Calculations with PET-MAD-S 1.6 in UPET were performed for 8 crystals that contain antimony, and the resulting Young's modulus and volume per atom are collected in the table below.

| crystal | Young's modulus (GPa) | volume per atom (Å³) |
|---|---|---|
| CdSnBiSb (I2_12_12_1) | 44.3 | 36.459 |
| Al2InSbP2 (P3m1) | 78.2 | 25.013 |
| AlIn3SbAs3 (Pmm2) | 64.8 | 28.565 |
| AlGa3Sb2As2 (Amm2) | 86.0 | 25.839 |
| GaIn5SbAs5 (P3m1) | 67.3 | 28.521 |
| In3Sb2P (P3m1) | 57.6 | 31.729 |
| Ba2InSbO6 (P4/mmm) | 201.6 | 14.463 |
| Al3Ga3Sb2As2P2 (Pm) | 94.5 | 23.893 |

CdSnBiSb is found to have the largest volume per atom in the table (36.459 Å³), while Ba2InSbO6 has the smallest (14.463 Å³). For most entries, a higher Young's modulus is accompanied by a smaller volume per atom. AlGa3Sb2As2 and Al2InSbP2 run against this tendency. Although AlGa3Sb2As2 has the higher Young's modulus (86.0 GPa, compared with 78.2 GPa for Al2InSbP2), its volume per atom of 25.839 Å³ is larger than the 25.013 Å³ of Al2InSbP2.